This report covers 13 crystals of space group R3m that contain oxygen. Their maximum zone-centre phonon frequency without LO shift and longitudinal speed of sound were obtained from rigid-ion Morse calculations carried out in LAMMPS and are given in the following table.

```
crystal    max. phonon at Γ, no LO shift (cm⁻¹)  longitudinal speed of sound (km/s)
Al2O3                                     882.7                                9.82
Sc2ZnO4                                   882.5                                7.58
MgSc2O4                                   867.3                                8.28
CaZnFe4O8                                 829.4                                7.30
CaMgFe4O8                                 819.2                                7.51
Mg3Al2O6                                  818.6                                8.15
Mg4Zn3O7                                  721.8                                7.85
Mg3Zn4O7                                  715.0                                6.40
Mg2Zn5O7                                  711.8                                6.21
Mg2Zn3O5                                  710.3                                6.36
MgZn4O5                                   697.4                                6.11
MgCoO2                                    661.2                                6.39
CaZnO2                                    633.3                                6.69
```

Where the longitudinal speed of sound is higher, the maximum zone-centre phonon frequency without LO shift is usually higher too. CaZnO2 and Mg2Zn5O7 form an exception: the higher longitudinal speed of sound belongs to CaZnO2 (6.69 km/s, compared with 6.21 km/s), whereas its maximum zone-centre phonon frequency without LO shift (633.3 cm⁻¹) is lower than that of Mg2Zn5O7 (711.8 cm⁻¹). Among all entries, the maximum zone-centre phonon frequency without LO shift is highest for Al2O3, with 882.7 cm⁻¹, and lowest for CaZnO2, with 633.3 cm⁻¹.